The 13 point defects in crystals that contain tin in the table below are compared by their distance to the site's neighbours and substitution energy. Every entry is a calculated value, obtained with r2SCAN as implemented in the unnamed code.

```
crystal     crystal structure                            defect  mean distance to neighbours (Å)  substitution energy (eV)
SnO2                     Pbcn         P-doped, cell of 24 atoms                           2.1861                       6.3
Si3Ge3SnC                Pmm2         N-doped, cell of 32 atoms                           2.1535                      -1.5
Au5Sn                     R32        Li-doped, cell of 24 atoms                           2.9117                      -1.4
ZrSnTeS3                    –  P-doped, sheet, cell of 36 atoms                           2.5397                       2.1
Cu2ZnSnS4                 I-4         Y-doped, cell of 32 atoms                           2.5872                      -3.3
CuSn3O4                     –  F-doped, sheet, cell of 32 atoms                           2.3725                      -1.1
Ge3SnTe3Se                 Pm        Cu-doped, cell of 32 atoms                           3.0514                       0.6
Cu2ZnSnSe4              I-42m         B-doped, cell of 32 atoms                           2.1307                       1.4
SnPb4TeSe4                 Cm        Al-doped, cell of 30 atoms                           2.6742                       0.8
BaSn3S4                    Pm        In-doped, cell of 32 atoms                           2.6136                       0.3
Sn                    diamond        Pb-doped, cell of 32 atoms                           2.9012                       0.3
SnS                      Pnma        As-doped, cell of 32 atoms                           2.7170                       1.7
Ge2Sn3                     Cm        Sb-doped, cell of 30 atoms                           3.1631                       0.0
```

The spread in distance to the site's neighbours is bounded by B-doped Cu2ZnSnSe4, at 2.1307 Å, and Sb-doped Ge2Sn3, at 3.1631 Å. Knowing the substitution energy of one of these crystals says little about its distance to the site's neighbours. A mean distance to the site's neighbours of 2.3635 Å is found for the 3 entries that contain copper, compared with 2.6911 Å for the rest.

These energies describe neutral defects, where atoms are exchanged with the pure elements.